We calculate the mean nearest-neighbour distance and band gap of 6 crystals with the rock-salt structure that contain fluorine with r2SCAN+rVV10, using VASP, and collect the results in the table below.

| crystal | mean nearest-neighbour distance (Å) | band gap (eV) |
|---|---|---|
| LiF | 1.99 | 10.381 |
| NaF | 2.28 | 7.409 |
| KF | 2.64 | 6.915 |
| CsF | 2.98 | 6.066 |
| TlF | 2.76 | 2.210 |
| InF | 2.72 | 0.961 |

CsF has the largest mean nearest-neighbour distance in the table (2.98 Å), and LiF has the smallest mean nearest-neighbour distance (1.99 Å). Crystals with a larger mean nearest-neighbour distance mostly have a smaller band gap. A case that does not fit is the comparison of CsF (mean nearest-neighbour distance 2.98 Å, band gap 6.066 eV) with InF (mean nearest-neighbour distance 2.72 Å, band gap 0.961 eV), where the larger mean nearest-neighbour distance is accompanied by a larger band gap. Going down the group in the series LiF 1.99 Å, NaF 2.28 Å, KF 2.64 Å, we see the mean nearest-neighbour distance increase step by step.